Calculated volume per atom, effective electron mass and minimum optical phonon frequency of crystals that contain oxygen

The table lists the volume per atom, effective electron mass and minimum optical phonon frequency of 20 crystals that contain oxygen, calculated with PBEsol in GPAW 26.7.0.

```
crystal           structure  volume per atom (Å³)  electron mass (mₑ)  min. optical phonon at Γ (cm⁻¹)
Ca2NbAlO6             Fm-3m                 11.24                 0.8                           -196.5
YAlO3                I4/mcm                 10.03                 0.6                           -176.8
TiGe2SnO6              P4mm                 12.79                 0.5                           -168.2
SnPbO3     cubic perovskite                 13.46                 0.2                           -115.8
ZrSi3O8                Cmmm                  9.10                 0.9                            -79.3
RbAgO                P4/nmm                 24.90                 0.7                            -67.5
BaSrHf2O6             I-42m                 14.04                 0.6                            -41.4
Ba2ScTaO6              Pmm2                 13.88                 0.5                            -39.2
CaSO4                 F-43m                 25.36                 0.7                            -29.9
Sr2ZrTiO6              I4/m                 12.73                 0.7                            -26.0
MgZnCd2O4              P3m1                 13.89                 0.1                             40.8
Lu2Si2O7              Fd-3m                  9.85                 1.1                             42.3
MgTeO4                 Cmcm                 13.25                 0.4                             87.2
SiSn3O8                 R-3                 10.08                 0.2                             89.0
Ba2ZrTiO6             Fm-3m                 13.55                 0.6                            118.2
In2O3                  R-3c                 12.71                 0.2                            121.8
BaSnO3     cubic perovskite                 14.02                 0.2                            126.5
ScTaSi2O8             I-4m2                 10.43                 1.6                            129.2
Na2ZnSnO4              C2/m                 11.43                 0.3                            135.5
YOF                    R-3m                 12.75                 1.3                            136.8
```

No clear relation between minimum optical phonon frequency and effective electron mass showed up in this table. Where the table showed a negative phonon frequency, this stood for an imaginary frequency, and the structure was therefore not stable in this form. Calculations of this kind do not tell whether every crystal here can be made. Some of them exist only on paper.